**Crystals of space group Fmmm: density of states near the Fermi level and volume per atom**

We begin with a table of 15 crystals of space group Fmmm and their density of states near the Fermi level and volume per atom. The values come from calculations with r2SCAN, carried out in the unnamed code. We should keep in mind that the mean atomic mass is taken from the formula. It is not a calculated result.

| crystal | DOS within 0.2 eV of the Fermi level (states/eV per atom) | volume per atom (Å³) | mean atomic mass (u) |
|---|---|---|---|
| Ta3W2 | 0.84 | 17.07 | 182 |
| Nb3W2 | 0.82 | 17.04 | 129 |
| Ta2W3 | 0.56 | 16.59 | 183 |
| Nb2W3 | 0.50 | 16.59 | 147 |
| ZrMoSi | 0.67 | 16.36 | 72 |
| TiW2 | 0.92 | 15.98 | 139 |
| Ta2F | 0.56 | 15.95 | 127 |
| W3Mo2 | 0.48 | 15.80 | 149 |
| W2Mo3 | 0.50 | 15.76 | 131 |
| AlW2 | 0.49 | 15.50 | 132 |
| NbMoSi | 0.80 | 15.30 | 72 |
| NbW2Si6 | 0.26 | 13.78 | 70 |
| W2MoSi6 | 0.07 | 13.40 | 70 |
| VW2Si6 | 0.30 | 13.16 | 65 |
| Fe2Co3Pt3 | 0.51 | 13.12 | 109 |

There is a tendency in the table for the volume per atom to be larger where the mean atomic mass is higher. W3Mo2 and Nb3W2 are one example that goes against this tendency. W3Mo2 has the higher mean atomic mass (149 u against 129 u), but its volume per atom is smaller: 15.80 Å³ against 17.04 Å³. Of all the crystals listed, Ta3W2 has the largest volume per atom, at 17.07 Å³. The smallest volume per atom belongs to Fe2Co3Pt3, at 13.12 Å³.